### Crystals that contain oxygen: density of states near the Fermi level and density

Below are optPBE-vdW results for 14 crystals that contain oxygen. The calculations were run in VASP 6.6.1 and give the density of states near the Fermi level and density of each crystal.

| crystal | structure | DOS within 0.2 eV of the Fermi level (states/eV per atom) | density (g/cm³) |
|---|---|---|---|
| HgO | CsCl type | 0.58 | 12.816 |
| Hf4C3O | Cmmm | 0.23 | 12.734 |
| SrAuO2 | P4/mmm | 0.13 | 8.385 |
| CdO | CsCl type | 0.42 | 8.339 |
| CuAuO2 | R-3m | 0.52 | 8.158 |
| CdO | rock salt | 0.27 | 7.758 |
| ZnO | CsCl type | 0.37 | 6.870 |
| MnCdO3 | I4/mcm | 0.09 | 6.718 |
| VCdO3 | I4/mcm | 0.48 | 6.379 |
| SrAgO2 | P4/mmm | 0.17 | 6.151 |
| SrCuO2 | P4/mmm | 0.19 | 5.553 |
| NbO2 | R3m | 0.80 | 5.406 |
| Ti4C3O | Cmmm | 0.34 | 4.958 |
| CO | zinc blende | 0.26 | 2.198 |

Knowing the density of states near the Fermi level of a crystal in this table does not help predict its density. The density of states near the Fermi level grows steadily along ZnO 0.37 states/eV per atom, CdO (CsCl type) 0.42 states/eV per atom, HgO 0.58 states/eV per atom. Only one element changes, moving down a single group. Of all crystals listed, NbO2 has the highest density of states near the Fermi level (0.80 states/eV per atom). MnCdO3 has the lowest density of states near the Fermi level (0.09 states/eV per atom).